Below are 10 germanium-doped crystals that contain silicon with their substitution energy and density of states near the Fermi level, as calculated in GPAW with PBEsol.

```json
[
  {"crystal": "TaNbWSi6", "crystal structure": "P2", "defect": "Ge-doped, cell of 36 atoms", "substitution energy (eV)": 0.53, "DOS within 0.4 eV of the Fermi level (states/eV per atom)": 0.30},
  {"crystal": "TaSiAs", "crystal structure": "P4/nmm", "defect": "Ge-doped, cell of 24 atoms", "substitution energy (eV)": 0.53, "DOS within 0.4 eV of the Fermi level (states/eV per atom)": 0.24},
  {"crystal": "Cr3Si", "crystal structure": "Pm-3n", "defect": "Ge-doped, cell of 32 atoms", "substitution energy (eV)": 0.89, "DOS within 0.4 eV of the Fermi level (states/eV per atom)": 0.69},
  {"crystal": "SiP2", "crystal structure": "Pa-3", "defect": "Ge-doped, cell of 24 atoms", "substitution energy (eV)": 0.74, "DOS within 0.4 eV of the Fermi level (states/eV per atom)": 0.15},
  {"crystal": "CaSi", "crystal structure": "Cmcm", "defect": "Ge-doped, cell of 32 atoms", "substitution energy (eV)": -0.21, "DOS within 0.4 eV of the Fermi level (states/eV per atom)": 0.43},
  {"crystal": "TiSi2", "crystal structure": "Cmcm", "defect": "Ge-doped, cell of 30 atoms", "substitution energy (eV)": 0.31, "DOS within 0.4 eV of the Fermi level (states/eV per atom)": 0.29},
  {"crystal": "CoNiSi4", "crystal structure": "R-3m", "defect": "Ge-doped, cell of 24 atoms", "substitution energy (eV)": 0.59, "DOS within 0.4 eV of the Fermi level (states/eV per atom)": 0.20},
  {"crystal": "WSi2", "crystal structure": "I4/mmm", "defect": "Ge-doped, cell of 27 atoms", "substitution energy (eV)": 0.72, "DOS within 0.4 eV of the Fermi level (states/eV per atom)": 0.14},
  {"crystal": "WMoSi4", "crystal structure": "P2_1/m", "defect": "Ge-doped, cell of 24 atoms", "substitution energy (eV)": 0.67, "DOS within 0.4 eV of the Fermi level (states/eV per atom)": 0.13},
  {"crystal": "Pt2Si", "crystal structure": "I4/mmm", "defect": "Ge-doped, cell of 24 atoms", "substitution energy (eV)": 0.99, "DOS within 0.4 eV of the Fermi level (states/eV per atom)": 0.27}
]
```

There is no clear pattern linking the density of states near the Fermi level to the substitution energy in this table. The highest density of states near the Fermi level in the table belongs to Ge-doped Cr3Si (0.69 states/eV per atom), the lowest density of states near the Fermi level to Ge-doped WMoSi4 (0.13 states/eV per atom). The defect energies refer to neutral defects, with atoms taken from or given to the pure elements.